For this table I ran VASP 6.6.1 with PBE+U on 8 crystals that contain manganese and took their net spin moment per atom and band gap on the k-point mesh from the output. Gaps under 0.1 eV are given as zero.

```
crystal      structure  net moment per atom (μB)  gap on the k-point mesh (eV)
ScMn3CuO8       P6_3mc                     0.692                          0.15
LiYMn3O8          P3m1                     0.692                          1.27
MnCr2As2O10       Fddd                     0.600                          0.00
Rb3KMn2O6     P6_3/mcm                     0.500                          0.70
Ba2MnFeF8       P2_1/m                     0.083                          3.34
Rb3Mn2NiF9    P6_3/mmc                     0.000                          4.18
MnFeAs2O7           C2                     0.000                          1.55
Li2MnCrO4         C2/c                     0.000                          1.60
```

I see a general trend: a larger net spin moment per atom usually comes with a smaller band gap on the k-point mesh. An exception I noticed is Ba2MnFeF8: its net spin moment per atom of 0.083 μB is above the 0.000 μB of MnFeAs2O7, but its band gap on the k-point mesh, 3.34 eV, is larger than the 1.55 eV I get for MnFeAs2O7.